Below are 8 films that contain copper. For each, the work function, mean nearest-neighbour distance, surface energy and maximum atomic spin moment were calculated. The calculations used PBE in Quantum ESPRESSO.

```
crystal,crystal structure,film,work function (eV),mean nearest-neighbour distance (Å),surface energy (J/m²),max. spin moment of an atom (μB)
MgTiCu2(110),P4/mmm,8.8 Å,4.0,2.57,1.35,0.28
Ni2Cu3(001),C2/m,4.0 Å,4.6,2.44,2.29,0.42
ZrTiCu2(110),P4/mmm,6.7 Å,3.9,2.63,1.68,0.52
CoNiCuIr(110),Pmm2,8.5 Å,5.1,2.52,1.87,1.86
CoCu3Ag(010),Imm2,7.3 Å,4.4,2.54,1.42,1.91
CoNiCu(010),Imm2,3.6 Å,4.8,2.42,2.02,1.91
FeCu3(110),P4/mmm,5.4 Å,4.5,2.51,1.69,2.95
MnCu(11-20),R-3m,7.7 Å,3.9,2.53,1.55,3.82
```

- Ni2Cu3(001) has the highest surface energy in the table, at 2.29 J/m². MgTiCu2(110) has the lowest, at 1.35 J/m².
- The surface energy tends to fall as the mean nearest-neighbour distance rises. It is mostly lower where the mean nearest-neighbour distance is larger.
- ZrTiCu2(110) is an exception. Its mean nearest-neighbour distance is larger than that of CoCu3Ag(010), 2.63 Å against 2.54 Å. Yet its surface energy is higher, 1.68 J/m² against 1.42 J/m².